We calculated the maximum atomic spin moments of 10 crystals of space group R-3m that contain oxygen with PBEsol. The runs were done in FLEUR. The table below collects the results. The geometries come from an earlier relaxation with PBE. We list the mean atomic mass for reference. It derives from the formula, not from the calculations.

```
crystal   mean atomic mass (u)  max. spin moment of an atom (μB)
Co2Cu3O5                    39                              2.34
CoNiO2                      37                              2.37
NiO                         37                              1.34
CuCrO2                      37                              2.73
FeNiO2                      37                              3.65
NiCu5O8                     36                              0.00
MnO                         35                              4.26
MgCoO2                      29                              2.59
MgNiO2                      29                              1.56
LiNiO2                      24                              0.77
```

The maximum atomic spin moment and the mean atomic mass show no clear relation in this table. We separate the 6 crystals that contain nickel from the rest. Their mean maximum atomic spin moment is 1.61 μB, against 2.98 μB for the others.